### Calculated surface energy, band gap, ionisation energy and electron affinity of films that contain oxygen

This table gives the surface energy, band gap, ionisation energy and electron affinity of 9 films that contain oxygen. The values come from PBE calculations run in Quantum ESPRESSO.

<table>
<tr><th>crystal</th><th>crystal structure</th><th>film</th><th>surface energy (J/m²)</th><th>band gap (eV)</th><th>ionisation energy (eV)</th><th>electron affinity (eV)</th></tr>
<tr><td>Li2O(111)</td><td>antifluorite</td><td>5.3 Å</td><td>0.538</td><td>2.852</td><td>3.9</td><td>1.08</td></tr>
<tr><td>AlInCu2O4(11-20)</td><td>P-3m1</td><td>4.7 Å</td><td>0.854</td><td>0.351</td><td>4.6</td><td>4.21</td></tr>
<tr><td>Mg2ZnO3(100)</td><td>C2/m</td><td>6.4 Å</td><td>0.741</td><td>2.313</td><td>5.2</td><td>2.86</td></tr>
<tr><td>InBiO3(100)</td><td>Pnma</td><td>12.2 Å</td><td>0.639</td><td>1.976</td><td>5.8</td><td>3.84</td></tr>
<tr><td>MgSnO3(0001)</td><td>R-3</td><td>19.0 Å</td><td>0.835</td><td>2.720</td><td>6.1</td><td>3.40</td></tr>
<tr><td>Ta2O5(100)</td><td>Pmmn</td><td>9.7 Å</td><td>0.722</td><td>2.338</td><td>6.1</td><td>3.80</td></tr>
<tr><td>ZnSn2O5(001)</td><td>Cmcm</td><td>10.4 Å</td><td>1.462</td><td>0.730</td><td>6.6</td><td>5.85</td></tr>
<tr><td>NiWO4(001)</td><td>P2/c</td><td>9.9 Å</td><td>0.899</td><td>0.573</td><td>7.3</td><td>6.71</td></tr>
<tr><td>LuTaO4(010)</td><td>Pc</td><td>15.3 Å</td><td>0.973</td><td>3.915</td><td>7.3</td><td>3.42</td></tr>
</table>

Crystals with a larger band gap mostly have a smaller electron affinity. This is a tendency, and exceptions occur. Against the trend, the electron affinity of LuTaO4(010) is larger than that of Mg2ZnO3(100), at 3.42 eV against 2.86 eV. This holds although the band gap of LuTaO4(010) is larger, at 3.915 eV against 2.313 eV. The largest value of the band gap is 3.915 eV, for LuTaO4(010). The smallest is 0.351 eV, for AlInCu2O4(11-20).